### Density of states near the Fermi level and net spin moment per atom of crystals of two elements

This record gives calculated density of states near the Fermi level and net spin moment per atom for 7 crystals of two elements. The calculations were run in GPAW with revPBE. Structural relaxation had been done separately, with PBEsol. The mean atomic mass column was taken from the formula, not from the calculations.

| crystal | structure | DOS within 0.2 eV of the Fermi level (states/eV per atom) | net moment per atom (μB) | mean atomic mass (u) |
|---|---|---|---|---|
| Cu2F3 | R-3c | 0.8 | 0.20 | 37 |
| MnPt | P4/mmm | 0.5 | 2.14 | 125 |
| AlFe | CsCl type | 1.1 | 0.35 | 41 |
| FePb | P2_13 | 1.1 | 1.12 | 132 |
| MnNi3 | Cu3Au type | 1.0 | 1.13 | 58 |
| FeSi | rock salt | 1.4 | 0.58 | 42 |
| CrN | rock salt | 1.2 | 1.10 | 33 |

A higher mean atomic mass mostly went together with a larger net spin moment per atom. The trend did not hold for AlFe compared with CrN. Although AlFe had the higher mean atomic mass (41 u versus 33 u), its net spin moment per atom (0.35 μB) was smaller than that of CrN (1.10 μB).